What follows are the calculated effective hole mass and effective electron mass of 8 crystals that contain scandium. The method was LDA, and the program was FLEUR MaX-R8.1. A separate method, PBE, was used to relax the structures first. The mean atomic mass comes from the formula alone, not from the calculations.

| crystal | structure | hole mass (mₑ) | mean atomic mass (u) | electron mass (mₑ) |
|---|---|---|---|---|
| ScInN2 | P-3m1 | 0.414 | 46.95 | 0.3 |
| Sc3In2N5 | I4/mmm | 0.536 | 43.45 | 0.3 |
| Sc3In2N5 | C2/m | 0.479 | 43.45 | 0.6 |
| ScAlInN3 | Imm2 | 0.496 | 38.13 | 0.5 |
| ScGa2N3 | P6_3mc | 0.629 | 37.74 | 0.2 |
| Sc3AlN4 | P-43m | 1.950 | 27.23 | 0.5 |
| ScAlN2 | P-4m2 | 1.778 | 24.99 | 0.6 |
| ScAl3N4 | P-43m | 1.873 | 22.74 | 0.7 |

The effective hole mass spans a range from 0.414 mₑ for ScInN2 to 1.950 mₑ for Sc3AlN4. Look down the table, and a pattern appears. A larger effective hole mass generally goes with a lower mean atomic mass. Compare Sc3In2N5 (I4/mmm) with ScAlInN3. The effective hole mass is 0.536 mₑ for Sc3In2N5 (I4/mmm) and 0.496 mₑ for ScAlInN3. The mean atomic mass is 43.45 u for Sc3In2N5 (I4/mmm) and 38.13 u for ScAlInN3. So Sc3In2N5 (I4/mmm) has the larger effective hole mass but the higher mean atomic mass. Split the table in two. The 4 crystals that contain indium average 0.481 mₑ in effective hole mass, and the remaining ones average 1.558 mₑ.